Values of degree of spin polarisation near the Fermi level and density of states near the Fermi level calculated for crystals of space group Cmmm

The degree of spin polarisation near the Fermi level and density of states near the Fermi level reported here for 13 crystals of space group Cmmm are calculated values. They were obtained with VASP 6.6.1, using PBE. The column for the mean atomic mass contains no calculated results, since this quantity is determined by the formula.

```
crystal   degree of spin polarisation (%)  mean atomic mass (u)  DOS within 0.2 eV of the Fermi level (states/eV per atom)
Al3CoNi2                                3                    43                                                        0.6
IrSnO4                                  7                    62                                                        0.5
Zr3VN4                                 11                    48                                                        0.4
MnRu3                                  11                    90                                                        1.6
VMoSe4                                 12                    77                                                        0.9
TaNiO4                                 25                    51                                                        0.3
Fe3Ni2Pt                               48                    80                                                        0.6
FeNi                                   62                    57                                                        0.8
FeCo2Ni                                68                    58                                                        0.9
Ni3Pt                                  71                    93                                                        1.6
Ni5Pt                                  75                    81                                                        1.6
VTeO                                   76                    65                                                        0.7
NiCuF4                                 98                    33                                                        0.6
```

In general, a higher density of states near the Fermi level is accompanied by a higher mean atomic mass. An exception to this trend is FeCo2Ni: its density of states near the Fermi level is higher than that of Fe3Ni2Pt (0.9 states/eV per atom vs 0.6 states/eV per atom), yet its mean atomic mass is lower (58 u vs 80 u). When the crystals are divided according to whether they contain platinum, the mean density of states near the Fermi level is 1.3 states/eV per atom for the 3 that do and 0.7 states/eV per atom for those that do not.